Set: 7 films with (010) faces. Quantities: density of states near the Fermi level and work function. Source: PBEsol calculations in VASP.

```
crystal	crystal structure	film	DOS within 0.2 eV of the Fermi level (states/eV per atom)	work function (eV)
WSiC2(010)	Pmn2_1	6.6 Å	1.007	4.487
FeCo(010)	Cmmm	10.0 Å	0.947	5.027
FeNiB(010)	Ima2	5.0 Å	0.897	4.097
NbW2Mo(010)	Cmm2	9.0 Å	0.779	4.705
CaSb2(010)	Cmcm	8.5 Å	0.477	3.721
PbBi(010)	P2_1/m	4.5 Å	0.411	3.848
ZrHfTa2NbC5(010)	Imm2	9.0 Å	0.250	3.595
```

In most cases, where the work function is larger, the density of states near the Fermi level is higher. The trend fails for FeCo(010) against WSiC2(010). Work function: 5.027 eV and 4.487 eV. Density of states near the Fermi level: 0.947 states/eV per atom and 1.007 states/eV per atom. The density of states near the Fermi level of FeCo(010) is lower despite the larger work function. Of all entries, FeCo(010) shows the largest work function, 5.027 eV. At the other end is ZrHfTa2NbC5(010), with 3.595 eV.